For 13 crystals with the Heusler structure, the lattice parameter a, elastic constant C11 and maximum zone-centre phonon frequency without LO shift were calculated with PET-OMat-S using UPET 0.3.1, and the results are collected below.

| crystal | a (Å) | C11 (GPa) | max. phonon at Γ, no LO shift (cm⁻¹) |
|---|---|---|---|
| Li2NdSm | 7.6108 | 28.6 | 301 |
| Ac2ZnPb | 8.1203 | 46.6 | 85 |
| CoAg2Sb | 6.6447 | 53.7 | 123 |
| LiGa2Ru | 6.0688 | 126.7 | 385 |
| MnRh2Sn | 6.2923 | 171.7 | 198 |
| Co2NiGe | 5.6642 | 188.1 | 254 |
| AlCo2Mo | 5.8850 | 189.8 | 308 |
| InCo2Ge | 6.0673 | 198.5 | 203 |
| Ti2AlRu | 6.2707 | 205.9 | 334 |
| FeCo2Si | 5.6182 | 221.0 | 297 |
| AlNi2W | 5.9057 | 227.3 | 296 |
| TiMnCo2 | 5.8474 | 234.9 | 253 |
| MnCo2Ge | 5.7356 | 270.6 | 265 |

The lattice parameter a mostly falls as the elastic constant C11 rises. AlNi2W does not fit this tendency. Its elastic constant C11 is higher than that of Co2NiGe (227.3 GPa against 188.1 GPa), yet its lattice parameter a is larger (5.9057 Å against 5.6642 Å). For the 3 crystals that contain manganese, the mean elastic constant C11 is 225.7 GPa, while the other crystals average 148.6 GPa. MnCo2Ge has the highest elastic constant C11 in the table, at 270.6 GPa, and Li2NdSm the lowest, at 28.6 GPa.